This table collects 13 crystals of space group C2 together with their minimum direct gap and density. The values come from calculations with PBE, run in CP2K.

| crystal | minimum direct gap (eV) | density (g/cm³) |
|---|---|---|
| Si4Ge | 1.370 | 2.92 |
| YScSi2O7 | 4.851 | 3.67 |
| Si11C | 0.452 | 2.43 |
| Li4YNbO6 | 3.417 | 4.02 |
| Al2B3Sb5 | 1.325 | 5.07 |
| Li4TaSbO6 | 3.344 | 5.29 |
| Zr2HfO6 | 4.663 | 3.33 |
| Si11Sn | 0.695 | 2.76 |
| LaTa2AlSe8 | 0.495 | 6.00 |
| Li2HfMoO6 | 2.696 | 5.08 |
| Li4YTaO6 | 4.081 | 5.20 |
| Si5Ge6Pb | 0.543 | 4.60 |
| Si4Sn | 1.227 | 3.32 |

Of all the crystals in the table, LaTa2AlSe8 has the highest density, 6.00 g/cm³, and Si11C has the lowest, 2.43 g/cm³. For this set of crystals, there is no clear link between the density and the minimum direct gap.